Work function and maximum atomic spin moment of films that contain iron

We calculated the work function and maximum atomic spin moment of 10 films that contain iron with PBEsol in VASP. The table gives the values.

| crystal | crystal structure | film | work function (eV) | max. spin moment of an atom (μB) |
|---|---|---|---|---|
| MnFe3(110) | P4/mmm | 7.8 Å | 5.0 | 2.5 |
| FeNi(110) | P4/mmm | 3.4 Å | 4.7 | 2.8 |
| FeCo(110) | – | 10 Å, Fe at the surface | 5.0 | 2.8 |
| Fe3NiSi2(010) | Amm2 | 7.8 Å | 4.8 | 2.1 |
| Fe2RuPb(110) | Heusler | 8.7 Å | 4.4 | 2.5 |
| FeCoTe2(100) | Imm2 | 5.9 Å | 4.6 | 2.0 |
| GaFeCo2(110) | – | 8 Å, Ga at the surface | 4.8 | 2.6 |
| Fe4CoPt5(110) | P4/mmm | 3.8 Å | 5.2 | 3.1 |
| Fe3Co2(010) | Fmmm | 6.0 Å | 5.0 | 2.8 |
| FeNi5(110) | Pmmm | 8.0 Å | 5.2 | 2.9 |

In this set, the maximum atomic spin moment was largest for Fe4CoPt5(110), with 3.1 μB, and smallest for FeCoTe2(100), with 2.0 μB. Crystals with a larger work function mostly had a larger maximum atomic spin moment as well. MnFe3(110) did not follow this tendency. Its work function was larger than that of FeNi(110) (5.0 eV against 4.7 eV), yet its maximum atomic spin moment was smaller, at 2.5 μB against 2.8 μB.